For 16 zinc-doped crystals we collect here the substitution energy, maximum gap near the Fermi level and distance to the site's neighbours, obtained from calculations with r2SCAN in VASP 6.6.1.

| crystal | crystal structure | defect | substitution energy (eV) | max. gap near the Fermi level (eV) | mean distance to neighbours (Å) |
|---|---|---|---|---|---|
| CaLaAlO4 | I4mm | Zn-doped, cell of 35 atoms | 6.647 | 3.317 | 1.95 |
| Al2SiO5 | Pnnm | Zn-doped, cell of 32 atoms | 6.260 | 4.888 | 2.05 |
| TaAlO4 | Cmmm | Zn-doped, cell of 24 atoms | 6.053 | 2.594 | 2.07 |
| K2NaAlF6 | Fm-3m | Zn-doped, cell of 40 atoms | 4.823 | 5.584 | 2.27 |
| Al5InN6 | P31m | Zn-doped, cell of 36 atoms | 4.675 | 2.979 | 2.05 |
| SiC | wurtzite | Zn-doped, cell of 36 atoms | 4.512 | 2.443 | 2.04 |
| InF3 | R-3c | Zn-doped, cell of 32 atoms | 4.231 | 4.402 | 1.96 |
| YAlN2 | R-3m | Zn-doped, cell of 28 atoms | 4.097 | 1.499 | 2.29 |
| Cr2O3 | R-3c | Zn-doped, cell of 40 atoms | 2.947 | 2.243 | 2.09 |
| Al4InAs2P3 | Imm2 | Zn-doped, cell of 30 atoms | 1.618 | 1.657 | 2.40 |
| P | – | Zn-doped, sheet, cell of 32 atoms | 1.148 | 1.545 | 2.26 |
| AlGa3In4N8 | P3m1 | Zn-doped, cell of 48 atoms | 0.917 | 0.546 | 2.02 |
| AlGa2As3 | P6_3mc | Zn-doped, cell of 36 atoms | 0.817 | 1.084 | 2.45 |
| AlGaAg2Te4 | I-4 | Zn-doped, cell of 32 atoms | 0.816 | 1.112 | 2.64 |
| AlIn5As4P2 | Pmm2 | Zn-doped, cell of 24 atoms | 0.733 | 0.670 | 2.45 |
| CdAs2 | I4_122 | Zn-doped, cell of 24 atoms | 0.076 | 0.603 | 2.58 |

On the whole, the distance to the site's neighbours is smaller in crystals whose substitution energy is higher, although not in every case. A counterexample is provided by Zn-doped K2NaAlF6 and Zn-doped AlGa3In4N8. With a substitution energy of 4.823 eV, Zn-doped K2NaAlF6 lies above Zn-doped AlGa3In4N8 at 0.917 eV, but its distance to the site's neighbours, at 2.27 Å, is larger than the 2.02 Å found for Zn-doped AlGa3In4N8. Another case is Zn-doped TaAlO4 compared with Zn-doped InF3. Although Zn-doped TaAlO4 has a higher substitution energy (6.053 eV versus 4.231 eV), its distance to the site's neighbours (2.07 Å) is larger than that of Zn-doped InF3 (1.96 Å). If we separate out the 4 crystals that contain arsenic, their mean distance to the site's neighbours comes to 2.47 Å, while the rest average 2.14 Å.